Crystals of three elements compared by net spin moments per atom

Here we turn to 11 crystals of three elements. Their net spin moments per atom, as calculated with WC in SIESTA, are listed in the table that follows. The geometries entering these calculations come from a prior relaxation with PBE. Unlike the other columns, the mean atomic mass is not calculated but simply read off from the formula.

```
crystal,structure,mean atomic mass (u),net moment per atom (μB)
CoRe2Si,F-43m,114.86,0.45
ScTaCo2,P4/mmm,85.94,0.40
CrGa2Fe,P4/mmm,61.82,0.00
Mn2FeCo9,P4/mmm,58.01,1.64
MnCuP,P4/nmm,49.82,0.00
Ti2CoSi,F-43m,45.69,0.75
VWO5,Pmn2_1,44.97,0.14
ZnCr2S4,spinel,42.52,0.86
LiNi3C,Pm-3m,39.01,0.00
VMnO4,P2_1/c,28.31,0.67
TiVO4,Pmn2_1,27.13,0.17
```

In this table, the mean atomic mass and the net spin moment per atom show no clear relation to each other. If we separate out the 4 crystals that contain cobalt, their mean net spin moment per atom comes to 0.81 μB, compared with 0.26 μB for the others.